For 10 crystals that contain arsenic, the band gap and volume per atom given in the table were obtained from RPBE calculations performed with VASP 6.6.1. The mean atomic mass is not a calculated result but follows directly from the chemical formula.

| crystal | structure | mean atomic mass (u) | band gap (eV) | volume per atom (Å³) |
|---|---|---|---|---|
| AlBAsN | R3m | 32 | 0.4 | 12.9 |
| AlBAs2 | P3m1 | 47 | 0.2 | 19.1 |
| AlAs | rock salt | 51 | 0.0 | 19.0 |
| B2SbAs | R3m | 55 | 0.8 | 16.5 |
| Al5InAs6 | P31m | 58 | 1.3 | 25.0 |
| GaAlAs2 | P-4m2 | 62 | 0.8 | 24.3 |
| AlInAsP | P3m1 | 62 | 0.6 | 25.5 |
| Ga3AlAs4 | P-43m | 67 | 0.5 | 24.4 |
| BaMg2As2 | P-3m1 | 67 | 1.2 | 28.4 |
| CdGeAsN | P3m1 | 68 | 0.0 | 21.0 |

Across the table, the mean atomic mass generally follows the volume per atom: where the volume per atom is larger, the mean atomic mass is usually higher too. This trend does not hold for every pair, however. Of AlInAsP and CdGeAsN, AlInAsP has the larger volume per atom (25.5 Å³ against 21.0 Å³), yet its mean atomic mass (62 u) is lower than that of CdGeAsN (68 u). Averaged over the 3 crystals that contain boron, the volume per atom is 16.2 Å³, compared with 23.9 Å³ for the others. Of all entries, BaMg2As2 shows the largest volume per atom, 28.4 Å³, and AlBAsN the smallest, 12.9 Å³.